### Lattice parameter b and density of crystals of space group Cmme that contain arsenic

Calculated lattice parameter b and density for 7 crystals of space group Cmme that contain arsenic (PBE, VASP).

```
crystal   b (Å)  density (g/cm³)
Hg3BiAs  10.806            10.17
Cd3BiAs  10.326             6.91
Cd3SbAs   9.781             6.06
Zn3BiAs   9.262             6.55
Cd3AsP    9.188             5.70
Zn3AsP    8.398             5.05
Cu3AsP    7.870             5.91
```

Most crystals with a higher density have a larger lattice parameter b too, but the trend is not strict. The trend fails for Zn3BiAs and Cd3SbAs. Although the density of Zn3BiAs is higher (6.55 g/cm³, against 6.06 g/cm³), its lattice parameter b is smaller, at 9.262 Å against 9.781 Å. Replacing one element by the next one down its group raises the density each time: Zn3BiAs 6.55 g/cm³, Cd3BiAs 6.91 g/cm³, Hg3BiAs 10.17 g/cm³. Hg3BiAs has the highest density, at 10.17 g/cm³. Zn3AsP has the lowest, at 5.05 g/cm³. Split by whether they contain bismuth: 3 crystals do, with a mean density of 7.88 g/cm³, and the rest average 5.68 g/cm³.